## Crystals of four elements: Poisson's ratio and formation energy

The table lists 13 crystals of four elements with their Poisson's ratio and formation energy, calculated with SevenNet-l3i5 in SevenNet 0.13.0. Values of mean atomic mass follow directly from the chemical formula.

| crystal | structure | Poisson's ratio | formation energy (eV/atom) | mean atomic mass (u) |
|---|---|---|---|---|
| Zn4TeSe2S | P-42m | 0.3389 | -0.654 | 72.39 |
| AlGa4SbP4 | Cm | 0.2734 | -0.372 | 55.15 |
| Ba2NbSnO6 | P4/mmm | 0.2536 | -2.456 | 58.23 |
| HfTi3CN3 | P4mm | 0.2706 | -1.577 | 47.02 |
| YCu2SiGe | I4mm | 0.3079 | -0.565 | 63.34 |
| BaCaHf2O6 | Pmm2 | 0.2775 | -3.326 | 63.04 |
| HfNbAlC | P3m1 | 0.2995 | -0.634 | 77.60 |
| NaLaSi2O6 | P4/mmm | 0.2728 | -2.650 | 31.41 |
| Sr2TiGeO6 | Fm-3m | 0.2503 | -2.697 | 39.17 |
| YAl2GaN4 | P2/m | 0.2965 | -0.916 | 33.58 |
| Ga2InSbAs2 | P3m1 | 0.2918 | -0.225 | 87.64 |
| SrCaHf2O6 | Imm2 | 0.2707 | -3.385 | 58.07 |
| Na6ZnAlSn | C2/m | 0.4010 | -0.049 | 38.78 |

Where the formation energy is higher, the Poisson's ratio is mostly higher too. HfTi3CN3 and BaCaHf2O6 run against this. HfTi3CN3 has the higher formation energy (-1.577 eV/atom against -3.326 eV/atom), but its Poisson's ratio, 0.2706, is lower than the 0.2775 of BaCaHf2O6. A mean Poisson's ratio of 0.2650 is found for the 5 crystals that contain oxygen, against 0.3100 for the rest. The highest Poisson's ratio in the table is found for Na6ZnAlSn (0.4010), the lowest for Sr2TiGeO6 (0.2503).